The values in the table are computed ones: the surface energy and mean nearest-neighbour distance of 11 films with (0001) faces, from PET-OMAD-S runs in UPET.

```
crystal        crystal structure    film  surface energy (J/m²)  mean nearest-neighbour distance (Å)
WPb2(0001)                P6_222  12.7 Å                    0.5                                2.851
Mg3Sn(0001)             P6_3/mmc   5.2 Å                    0.5                                3.111
SrIn3(0001)             P6_3/mmc  10.0 Å                    0.5                                3.198
Mg(0001)                    R-3m  20.8 Å                    0.6                                3.165
Al3In(0001)             P6_3/mmc   5.1 Å                    0.6                                2.892
HfCu2P2(0001)              P-3m1   6.1 Å                    0.8                                2.287
Ag(0001)                     hcp  11.8 Å                    1.0                                2.854
Cu(0001)                P6_3/mmc  14.5 Å                    1.6                                2.514
Ti3In(0001)             P6_3/mmc   9.5 Å                    1.7                                2.791
Ti3Ag(0001)             P6_3/mmc   4.8 Å                    1.8                                2.706
Rh3W(0001)              P6_3/mmc   4.4 Å                    2.3                                2.501
```

- The mean nearest-neighbour distance spans the range from 2.287 Å for HfCu2P2(0001) to 3.198 Å for SrIn3(0001).
- The mean nearest-neighbour distance and the surface energy broadly run against each other here. Where the mean nearest-neighbour distance is larger, the surface energy is mostly lower.
- The tendency does not hold for Ti3In(0001) and HfCu2P2(0001). The mean nearest-neighbour distance of Ti3In(0001) is larger, 2.791 Å compared with 2.287 Å, but its surface energy, 1.7 J/m², is higher than that of HfCu2P2(0001), 0.8 J/m².
- Mg(0001) and WPb2(0001) do not follow the tendency either. With 3.165 Å for Mg(0001) and 2.851 Å for WPb2(0001), the mean nearest-neighbour distance is larger for Mg(0001), while the surface energy is higher for Mg(0001), at 0.6 J/m² against 0.5 J/m².